## Results for point defects in crystals that contain sulfur: defect formation energy and density of states near the Fermi level

The following 10 point defects in crystals that contain sulfur were calculated with r2SCAN+D3(BJ) in GPAW. The table gives their defect formation energy and density of states near the Fermi level.

\begin{tabular}{lrrrr}
\hline
crystal & crystal structure & defect & defect formation energy (eV) & DOS within 0.4 eV of the Fermi level (states/eV per atom) \\
\hline
NbW3Se6S2 & P3m1 & Se vacancy (site 5 of 6), cell of 35 atoms & 3.488 & 0.241 \\
NbMo3S8 & Pmm2 & S vacancy (site 2 of 4), cell of 23 atoms & 3.521 & 0.311 \\
ZrHfTe2S2 & Pm & H interstitial, cell of 25 atoms & 0.988 & 0.245 \\
GaIn2S4 & P3m1 & S vacancy (next to 3 In), cell of 27 atoms & 0.307 & 0.258 \\
TaSnS4 & P-3m1 & Sn vacancy, cell of 23 atoms & 5.718 & 0.633 \\
NbW2MoS8 & Pmm2 & S-on-W antisite (site 1 of 2), cell of 24 atoms & 5.839 & 0.365 \\
Hf4TaTe4S6 & P-3m1 & Te interstitial, cell of 46 atoms & 2.945 & 0.388 \\
HfNbS4 & P-3m1 & S vacancy (next to 3 Hf), cell of 23 atoms & 4.338 & 0.497 \\
NbWS4 & P-6m2 & W vacancy, cell of 23 atoms & 6.437 & 0.613 \\
TiMoS4 & R3m & Mo vacancy, cell of 23 atoms & 6.397 & 0.427 \\
\hline
\end{tabular}

The largest and smallest values of density of states near the Fermi level are found for the Sn vacancy in TaSnS4 (0.633 states/eV per atom) and the Se vacancy in NbW3Se6S2 (0.241 states/eV per atom) respectively. The density of states near the Fermi level mostly increases along with the defect formation energy, with some exceptions. The tendency does not hold for the Se vacancy in NbW3Se6S2 and the S vacancy in GaIn2S4. Although the Se vacancy in NbW3Se6S2 has a higher defect formation energy (3.488 eV against 0.307 eV), its density of states near the Fermi level is lower (0.241 states/eV per atom against 0.258 states/eV per atom). For the W vacancy in NbWS4 and the Mo vacancy in TiMoS4, the defect formation energy hardly differs (6.437 eV against 6.397 eV), whereas the density of states near the Fermi level differs markedly (0.613 states/eV per atom against 0.427 states/eV per atom).

The defects are neutral, and their energies are for atoms exchanged with the pure elements.